### The Young's modulus and maximum zone-centre phonon frequency without LO shift of crystals of space group Cmmm

Calculated Young's modulus and maximum zone-centre phonon frequency without LO shift are given for 10 crystals of space group Cmmm. The calculations were done with PET-OMat-S in UPET.

| crystal | Young's modulus (GPa) | max. phonon at Γ, no LO shift (cm⁻¹) |
|---|---|---|
| AlInCo4B4 | 192.6 | 929.9 |
| HfSnO4 | 207.5 | 737.2 |
| Ti3TaO8 | 264.2 | 731.1 |
| GeTeO4 | 193.0 | 631.9 |
| Al3Fe5 | 208.2 | 388.9 |
| ZrTi2VSi4 | 90.8 | 386.8 |
| Al5Co2Ru3 | 263.9 | 377.7 |
| MnFe2Co3 | 225.4 | 299.8 |
| Ni3Pd | 213.1 | 287.9 |
| TaV2W3 | 202.5 | 253.2 |

No clear tendency links the Young's modulus to the maximum zone-centre phonon frequency without LO shift in these data. The maximum zone-centre phonon frequency without LO shift ranges from 253.2 cm⁻¹ for TaV2W3 to 929.9 cm⁻¹ for AlInCo4B4. For AlInCo4B4, the Young's modulus is 192.6 GPa, and for GeTeO4, 193.0 GPa. These are nearly the same. The maximum zone-centre phonon frequency without LO shift values, 929.9 cm⁻¹ and 631.9 cm⁻¹, are not. If only the 3 crystals that contain oxygen are taken, the mean maximum zone-centre phonon frequency without LO shift is 700.1 cm⁻¹. For the others, the mean is 417.7 cm⁻¹.